The values of longitudinal speed of sound, minimum optical phonon frequency and shear modulus shown here for 14 crystals of three elements were obtained from calculations with MACE-MPA-0+D3(BJ), run in MACE.

```
crystal          longitudinal speed of sound (km/s)  min. optical phonon at Γ (cm⁻¹)  shear modulus (GPa)
BeSnAs2 (R3m)                                   4.6                            66.17                   31
Al3GaSe6 (R3)                                   4.8                            71.56                   30
NbCuO3 (Cc)                                     6.0                            58.77                   40
In2SeS (Pmn2_1)                                 3.4                            37.11                   18
Hg3SeS2 (C2)                                    2.3                            30.61                   14
Zn2BrN (Pnma)                                   4.0                           -41.75                   20
Al2AsP (R3m)                                    6.9                            91.25                   38
CdSn5O6 (Cm)                                    3.4                            44.13                   17
SnSiO4 (F-43m)                                  7.3                          -138.78                   25
Hf3Si3N8 (C2)                                   5.7                            78.02                   53
NbBiO4 (P2/c)                                   5.3                            71.31                   54
Cs2PbSe3 (C2/m)                                 2.1                            24.77                    6
Mg4Zn3O7 (R3m)                                  7.6                            71.01                   90
Al2SeS2 (Imm2)                                  5.2                            59.68                   24
```

On the whole, shear modulus and minimum optical phonon frequency rise together in this table: where the shear modulus is higher, the minimum optical phonon frequency is mostly higher too. The comparison of SnSiO4 with CdSn5O6 runs against the tendency: the shear modulus of SnSiO4 is higher (25 GPa against 17 GPa), whereas its minimum optical phonon frequency is lower (-138.78 cm⁻¹ against 44.13 cm⁻¹). Among these crystals, Al2AsP has the highest minimum optical phonon frequency, 91.25 cm⁻¹, and SnSiO4 has the lowest, -138.78 cm⁻¹.

A negative entry in the phonon frequency table marks an imaginary mode. Where such a mode appears, the structure is not stable in this form.